### Point defects in crystals that contain germanium: change in volume per atom and distance to the site's neighbours

Listed here are 13 point defects in crystals that contain germanium, each with its change in volume per atom and distance to the site's neighbours as calculated in GPAW at the PBE level.

| crystal | crystal structure | defect | change in volume (%) | mean distance to neighbours (Å) |
|---|---|---|---|---|
| GeO2 | P4_12_12 | Bi-doped, cell of 24 atoms | 7.995 | 2.127 |
| Si5Ge6Sn | Pm | Sb-doped, cell of 24 atoms | 2.778 | 2.637 |
| Si7GeC6 | Cm | 14.3% Al | 2.250 | 2.058 |
| HfGe | P-3m1 | 12.5% As | 2.206 | 2.531 |
| Si7Ge3 | Cm | 11.1% In | 1.431 | 2.583 |
| SiGe6 | R3m | As-doped, cell of 42 atoms | 0.962 | 2.558 |
| Ge7Sn3 | Cm | 11.1% Sb | 0.819 | 2.776 |
| SiGe | zinc blende | 12.5% As | 0.372 | 2.479 |
| SiGe3Sn2 | P3m1 | Sb-doped, cell of 36 atoms | 0.337 | 2.826 |
| MoSiGe | I4mm | 20% W | 0.137 | 2.682 |
| Si4Ge3Sn | R3m | Ga-doped, cell of 32 atoms | -1.507 | 2.443 |
| Si3Ge5Sn2 | Imm2 | 20% P | -3.459 | 2.344 |
| GeSeS | Cc | 25% Ga | -3.701 | 2.400 |

In this table the change in volume per atom and the distance to the site's neighbours show no clear relation to each other. Sb-doped SiGe3Sn2 shows the largest distance to the site's neighbours in this set, 2.826 Å, and Si7GeC6 with 14.3% Al the smallest, 2.058 Å. A similar change in volume per atom does not guarantee a similar distance to the site's neighbours, as Si7GeC6 with 14.3% Al and HfGe with 12.5% As show. Their change in volume per atom values are 2.250 % and 2.206 %, but their distance to the site's neighbours values are 2.058 Å and 2.531 Å.